For 13 crystals that contain tin, the shear modulus, longitudinal speed of sound, transverse speed of sound and Poisson's ratio were calculated with PBEsol using the unnamed plane-wave code. The results are given below.

```
crystal,structure,shear modulus (GPa),longitudinal speed of sound (km/s),transverse speed of sound (km/s),Poisson's ratio
Mg4Si3SnN8,P3m1,73,8.11,4.440,0.286
MoSnO4,I4_1md,90,7.17,3.709,0.317
Si5Sn2C,Cmm2,44,6.01,3.295,0.285
V6SnSb,Pm-3,68,5.95,2.956,0.336
Si2GeSn,Fmm2,32,5.13,2.808,0.286
Ge11Sn,P3m1,41,4.71,2.761,0.238
Mg2GeSnAs3P,P1,24,4.66,2.440,0.312
CoCuSn2,P-3m1,48,4.54,2.349,0.318
ZrHfSn,P-62m,56,4.47,2.401,0.298
Sn3PbSeS3,Immm,32,4.06,2.267,0.274
Lu5Sn3,P6_3/mcm,51,3.76,2.254,0.219
YSn3,Cu3Au type,21,3.56,1.693,0.354
InSn,NiAs type,9,2.91,1.128,0.411
```

The longitudinal speed of sound ranges from 2.91 km/s for InSn to 8.11 km/s for Mg4Si3SnN8. The transverse speed of sound is mostly higher where the longitudinal speed of sound is higher, though not in every case. The tendency does not hold for CoCuSn2 and ZrHfSn. The longitudinal speed of sound of CoCuSn2 is higher, 4.54 km/s against 4.47 km/s, but its transverse speed of sound, 2.349 km/s, is lower than that of ZrHfSn, 2.401 km/s. The 3 crystals that contain silicon have a mean longitudinal speed of sound of 6.42 km/s, the others one of 4.58 km/s.